What follows is a table of 8 crystals of four elements together with their volume per atom and density. The values are not measured but calculated, using rVV10 as implemented in the unnamed code.

| crystal | structure | volume per atom (Å³) | density (g/cm³) |
|---|---|---|---|
| InSbTe2Se | R3m | 31.3 | 6.050 |
| Ga2GeSb2Te7 | P3m1 | 30.8 | 6.065 |
| GeSnSb4Se8 | R-3m | 27.6 | 5.632 |
| Re2Mo2Te7Se | Pm | 26.0 | 8.170 |
| GaGe2BiSe5 | P3m1 | 25.1 | 6.012 |
| Hf2TiSe4S2 | C2/m | 23.8 | 6.090 |
| PtWSe2S2 | P2/m | 21.3 | 7.796 |
| Si4Ge4Sn3C3 | R3m | 19.2 | 4.905 |

In this table the volume per atom does not follow the density in any evident manner. The relation used here is simple: density is mean atomic mass divided by volume per atom, and with mass in u and volume in Å³ the result becomes g/cm³ on multiplication by 1.6605. The 4 crystals that contain germanium have a mean density of 5.654 g/cm³, whereas the others average 7.027 g/cm³.